Calculated change in volume per atom and density of states near the Fermi level of point defects in crystals that contain copper

The following table holds calculated change in volume per atom and density of states near the Fermi level for 8 point defects in crystals that contain copper. We run all calculations with r2SCAN in VASP 6.6.1.

| crystal | crystal structure | defect | change in volume (%) | DOS within 0.4 eV of the Fermi level (states/eV per atom) |
|---|---|---|---|---|
| Ba2YCu3O8 | P4/mmm | 6.25% S | 5.1 | 0.484 |
| CuS2 | Pa-3 | 6.25% Se | 1.2 | 0.484 |
| Ca2Cu6P5 | I4/mmm | Cd-doped, cell of 26 atoms | 0.2 | 0.233 |
| Al2CuIr | P4/mmm | 12.5% Zn | -0.1 | 0.248 |
| Cu | fcc | 6.25% Be | -1.5 | 0.285 |
| Li6AlCu | P-6m2 | 5.56% Ag | -1.5 | 0.343 |
| SrCuSb | P6_3/mmc | 12.5% Sc | -3.3 | 0.366 |
| ZnCuSe2 | R3m | 25% P | -3.7 | 0.521 |

We find no clear link between density of states near the Fermi level and change in volume per atom in these data.